Computed density and mean nearest-neighbour distance of selected crystals that contain tungsten

This table collects calculated density and mean nearest-neighbour distance for 8 crystals that contain tungsten. The calculations were carried out in GPAW with r2SCAN.

```
crystal   structure  density (g/cm³)  mean nearest-neighbour distance (Å)
WMo3N2         C2/m            11.43                               2.1110
TaWSi4       P4/nmm             9.43                               2.6260
FeW2B2         Immm            14.46                               2.0978
WMoC           Pnc2            13.01                               2.0992
VWC            P3m1            11.72                               2.0572
TiWO4        Pmn2_1             7.57                               1.9386
FeCoW4B4       C2/m            14.53                               2.0945
InW       CsCl type            13.91                               2.8502
```

The density and the mean nearest-neighbour distance do not appear to be related in any obvious way here. Of the crystals in the table, InW has the largest mean nearest-neighbour distance (2.8502 Å) and TiWO4 has the smallest mean nearest-neighbour distance (1.9386 Å).